The 10 films with (001) faces in the table were treated with PBEsol in VASP 6.6.1, and their maximum atomic spin moment and density of states near the Fermi level are given as calculated.

```
crystal          crystal structure                     film  max. spin moment of an atom (μB)  DOS within 0.2 eV of the Fermi level (states/eV per atom)
CoRu(001)                        –   8 Å, Ru at the surface                             1.674                                                       1.71
CoO(001)                 rock salt                   12.5 Å                             2.535                                                       1.58
Co4Ni2Pd3(001)                   –  12 Å, Ni at the surface                             1.774                                                       1.40
Fe2Ni(001)                    Cmcm                    3.4 Å                             2.851                                                       1.14
CoCu3(001)                    Cmcm                    5.3 Å                             1.743                                                       0.93
NaMoF6(001)                  Fm-3m                   12.5 Å                             0.900                                                       0.92
CrCoSi2(001)                  P2_1                   13.6 Å                             2.716                                                       0.68
MnAl2FeSn2(001)              P-4m2                   12.0 Å                             2.209                                                       0.67
SrNiO2(001)                   Cmcm                    5.6 Å                             0.690                                                       0.63
MnZn2Se3(001)                    –   8 Å, Zn at the surface                             3.993                                                       0.37
```

At the top of the density of states near the Fermi level scale stands CoRu(001) with 1.71 states/eV per atom, at the bottom MnZn2Se3(001) with 0.37 states/eV per atom. Between the maximum atomic spin moment and the density of states near the Fermi level of these crystals there is no clear connection.